## Calculated density, transverse speed of sound, volume per atom and Young's modulus of crystals of four elements

The table below gives the density, transverse speed of sound, volume per atom and Young's modulus of 14 crystals of four elements. All values were calculated with PET-OMAD-S in UPET. It should be remembered that not all of these crystals need be makeable. The calculations do not decide this, and some exist only on paper.

| crystal | structure | density (g/cm³) | transverse speed of sound (km/s) | volume per atom (Å³) | Young's modulus (GPa) |
|---|---|---|---|---|---|
| LiGaSeS | Cm | 3.673 | 2.081 | 21.21 | 41.9 |
| Hf3TiSi2C6 | P31m | 7.569 | 2.738 | 13.01 | 152.8 |
| In3Ag3TeSe5 | Cm | 7.344 | 1.835 | 22.43 | 65.5 |
| ZrMoCN | P4/mmm | 8.030 | 4.139 | 11.02 | 349.6 |
| YGaIn2N4 | I4/mmm | 7.452 | 3.739 | 12.38 | 260.4 |
| YScIn4N6 | Cm | 5.994 | 2.598 | 15.63 | 109.8 |
| ScZrNi4Si4 | Cmmm | 5.955 | 3.287 | 13.48 | 170.1 |
| GaAuSiSe4 | I-4 | 5.982 | 1.809 | 24.21 | 50.4 |
| ZnSiBiAs | R3m | 6.122 | 1.934 | 25.59 | 59.5 |
| AlGaIn2As4 | Cm | 5.096 | 2.381 | 25.50 | 74.7 |
| HfTi2TaN4 | P3m1 | 10.509 | 3.723 | 10.10 | 369.0 |
| AlIn4As3P2 | Cm | 4.956 | 2.396 | 25.90 | 73.8 |
| Al6SbAs3P2 | Cm | 3.445 | 3.238 | 22.91 | 92.1 |
| Hf3Ti2MoN6 | C2/m | 10.687 | 3.663 | 10.50 | 366.0 |

The Young's modulus ranges from 41.9 GPa for LiGaSeS to 369.0 GPa for HfTi2TaN4. There is a tendency for the transverse speed of sound to be higher when the Young's modulus is higher. Compare In3Ag3TeSe5 with LiGaSeS. The Young's modulus of In3Ag3TeSe5 is higher (65.5 GPa against 41.9 GPa), while its transverse speed of sound is lower (1.835 km/s against 2.081 km/s), contrary to the tendency. The mean Young's modulus is 291.0 GPa for the 5 crystals that contain nitrogen and 86.8 GPa for all others.